Calculated minimum direct gaps for crystals of space group I-42d

This table covers minimum direct gaps for 8 crystals of space group I-42d. The numbers come from calculations. They were run in GPAW 26.7.0 with TASK. These calculations used fixed structures. They had been relaxed earlier with r2SCAN. The mean atomic mass is known from the formula alone. The calculations do not produce it.

| crystal | mean atomic mass (u) | minimum direct gap (eV) |
|---|---|---|
| GeSe2 | 77 | 2.84 |
| AlAgSe2 | 73 | 2.78 |
| ZrSe2 | 83 | 2.70 |
| SnSe2 | 92 | 2.40 |
| AlCuSe2 | 62 | 2.27 |
| InAgSe2 | 95 | 1.03 |
| CuInS2 | 61 | 0.86 |
| InCuSe2 | 84 | 0.45 |

GeSe2 has the largest minimum direct gap in the table, at 2.84 eV. InCuSe2 has the smallest, at 0.45 eV. The mean atomic mass and the minimum direct gap show no clear relation in this table.

Compare ZrSe2 with InCuSe2. The mean atomic mass is almost equal, 83 u against 84 u. The minimum direct gap is not: 2.70 eV against 0.45 eV. Split the table into two groups. The 3 crystals that contain indium have a mean minimum direct gap of 0.78 eV. The rest average 2.60 eV.